9 crystals that contain scandium with their band gap and effective electron mass, calculated with PBE in SIESTA. Geometries come from a relaxation with r2SCAN.

| crystal | structure | band gap (eV) | electron mass (mₑ) |
|---|---|---|---|
| Sc3InN4 | P2_1/m | 0.830 | 0.445 |
| ScInSi2O7 | C2 | 3.621 | 0.550 |
| YScIn2N4 | P4mm | 0.614 | 0.297 |
| ScNbO4 | Cmc2_1 | 3.019 | 1.526 |
| ScTaO4 | Cmc2_1 | 3.562 | 2.148 |
| LaScO3 | cubic perovskite | 2.829 | 0.753 |
| Sc2GeTe2Se2 | I-4m2 | 0.423 | 0.478 |
| Sc2TaNbO8 | Cm | 3.197 | 1.931 |
| ScTa2InO8 | Cm | 2.908 | 1.253 |

The largest band gap belongs to ScInSi2O7 at 3.621 eV, the smallest band gap to Sc2GeTe2Se2 at 0.423 eV. On the whole, the larger the effective electron mass, the larger the band gap. Against the trend, ScNbO4 has a larger effective electron mass than ScInSi2O7, 1.526 mₑ against 0.550 mₑ, while its band gap of 3.019 eV is smaller than the 3.621 eV of ScInSi2O7. Averaged over the 6 crystals that contain oxygen, band gap is 3.189 eV. The remaining crystals average 0.622 eV.